For 10 hydrogen interstitials in crystals that contain oxygen, the following table gives the maximum shift of a host atom and defect formation energy as calculated with PBE in VASP 6.6.1.

| crystal | crystal structure | defect | max. shift of a host atom (Å) | defect formation energy (eV) |
|---|---|---|---|---|
| SrRuO3 | Cmcm | H interstitial, cell of 31 atoms | 0.190 | -0.18 |
| YTaO4 | P2_1 | H interstitial, cell of 25 atoms | 0.231 | 1.65 |
| AlIn3O6 | R3 | H interstitial, cell of 41 atoms | 0.240 | 0.96 |
| GaInO3 | R32 | H interstitial, cell of 41 atoms | 0.242 | 0.97 |
| NiO | R-3m | H interstitial, cell of 29 atoms | 0.267 | 1.65 |
| CdAg2O4 | I4_1/amd | H interstitial, cell of 29 atoms | 0.377 | -1.03 |
| ZrHfSi2O8 | I-4m2 | H interstitial, cell of 37 atoms | 0.432 | 3.11 |
| BaSrTi2O6 | P4/mmm | H interstitial, cell of 31 atoms | 0.679 | 2.66 |
| BaCuB2O5 | C2 | H interstitial, cell of 28 atoms | 0.710 | -0.32 |
| InCu7O4 | P2/m | H interstitial, cell of 25 atoms | 1.201 | 0.69 |

We find no clear connection between the maximum shift of a host atom and the defect formation energy of these crystals.

Defect energies refer to neutral defects, with atoms exchanged with the pure elements.